Calculated work function, density of states near the Fermi level and surface energy of films that contain aluminium

In the table that follows, 10 films that contain aluminium are listed together with their work function, density of states near the Fermi level and surface energy. These values were not measured but calculated, with PBE in SIESTA 5.4.2.

| crystal | crystal structure | film | work function (eV) | DOS within 0.2 eV of the Fermi level (states/eV per atom) | surface energy (J/m²) |
|---|---|---|---|---|---|
| TaAl(10-10) | R-3m | 6.8 Å | 3.862 | 0.8 | 1.99 |
| MnAlCoCu(110) | P4mm | 8.3 Å | 4.402 | 0.6 | 1.82 |
| AlAg(11-20) | R-3m | 8.9 Å | 4.125 | 0.4 | 0.95 |
| Al4CuRh(100) | I422 | 6.0 Å | 4.105 | 0.6 | 1.63 |
| Al3Ga(010) | C2/m | 14.6 Å | 3.895 | 0.4 | 0.84 |
| VAlCoCu(110) | P4mm | 7.8 Å | 4.343 | 0.8 | 2.00 |
| TiTaAl8(110) | P2/m | 7.6 Å | 3.952 | 0.6 | 1.36 |
| AlNi(110) | CsCl type | 18.2 Å | 4.559 | 0.5 | 1.73 |
| Al6Co(100) | C2/m | 12.9 Å | 3.920 | 0.4 | 0.85 |
| AlWN2(11-20) | P3m1 | 4.5 Å | 3.293 | 0.2 | 1.64 |

- In most cases, a crystal with a higher density of states near the Fermi level than another also had a higher surface energy.
- An exception was found in AlAg(11-20) and AlWN2(11-20). Although the density of states near the Fermi level was higher for AlAg(11-20) (0.4 states/eV per atom) than for AlWN2(11-20) (0.2 states/eV per atom), the surface energy of AlAg(11-20) was lower: 0.95 J/m² against 1.64 J/m².
- Splitting the table into the 3 crystals that contain copper and the rest gave mean values of the surface energy of 1.82 J/m² and 1.34 J/m², respectively.